# Computed densities of states near the Fermi level of crystals that contain molybdenum

The densities of states near the Fermi level of 20 crystals that contain molybdenum were determined by PBE calculations in CP2K and are presented below. The geometries used here were obtained from an earlier relaxation with PBEsol. The mean atomic mass is not a computed quantity but follows directly from the chemical formula.

```
crystal             DOS within 0.2 eV of the Fermi level (states/eV per atom)  mean atomic mass (u)
MoSi2C3 (Imm2)                                                          0.444                    31
TiAlMoC (P-6m2)                                                         0.513                    46
Ba2TiMoO6 (P4/mmm)                                                      0.255                    51
TiMoC (I-4m2)                                                           0.582                    52
Ti2Mo2CN (I-4m2)                                                        0.800                    52
VMoC (I-4m2)                                                            0.707                    53
NbMo2N3 (P-3m1)                                                         0.574                    54
NbMo3N4 (P-6m2)                                                         0.335                    55
HfMo3N4 (P-3m1)                                                         0.360                    65
Mo2N (P-31m)                                                            0.620                    69
CrW2MoC4 (Pmm2)                                                         0.216                    70
TaNbMo2Si4 (Pmmm)                                                       0.589                    72
HfMoN2 (Pnnm)                                                           0.429                    76
CrW3MoN5 (P3m1)                                                         0.644                    77
WMo6 (Fmmm)                                                             0.559                   109
NbWMo (Fmm2)                                                            0.480                   124
WMo2 (Cmmm)                                                             0.550                   125
W2Mo3 (R-3m)                                                            0.771                   131
WMo (R-3m)                                                              0.764                   140
W4Mo3 (C2/m)                                                            0.533                   146
```

For the crystals listed, the mean atomic mass shows no evident dependence on the density of states near the Fermi level. The density of states near the Fermi level ranges from 0.216 states/eV per atom for CrW2MoC4 to 0.800 states/eV per atom for Ti2Mo2CN.